Maximum shift of a host atom and density of states near the Fermi level for a set of tungsten vacancies

The following table gathers calculated maximum shift of a host atom and density of states near the Fermi level for 10 tungsten vacancies. The calculations were performed in GPAW at the PBEsol level.

```
crystal   crystal structure                                                                               defect  max. shift of a host atom (Å)  DOS within 0.4 eV of the Fermi level (states/eV per atom)
Nb2W3                I4/mmm                                   W vacancy (next to 4 Nb and 4 W), cell of 24 atoms                           0.07                                                      0.669
TaNbW5Mo                R3m                       W vacancy (next to 1 Mo, 1 Nb, 3 Ta and 9 W), cell of 31 atoms                           0.09                                                      0.555
WS3                    Imma                                                          W vacancy, cell of 31 atoms                           0.28                                                      0.528
WB                     Cmcm                                                          W vacancy, cell of 27 atoms                           0.09                                                      0.358
WSiC2                  P3m1  W vacancy (site 1 of 2), −0.5% biaxial strain in the (0001) plane, cell of 31 atoms                           0.10                                                      0.358
TiWSi4                 F222                                                          W vacancy, cell of 35 atoms                           0.19                                                      0.345
Ti2WSi6                C222                                                          W vacancy, cell of 35 atoms                           0.13                                                      0.344
WSiGe                  I4mm                                                          W vacancy, cell of 26 atoms                           0.10                                                      0.200
W3Si5Ge                Fmm2                                  W vacancy (next to 1 Ge and 9 Si), cell of 26 atoms                           0.10                                                      0.177
WSi2                 I4/mmm                 W vacancy, −0.5% biaxial strain in the (001) plane, cell of 26 atoms                           0.05                                                      0.166
```

The maximum shift of a host atom is largest for the W vacancy in WS3, with 0.28 Å, and smallest for the W vacancy in WSi2, with 0.05 Å. One looks in vain here for a systematic link between the maximum shift of a host atom and the density of states near the Fermi level.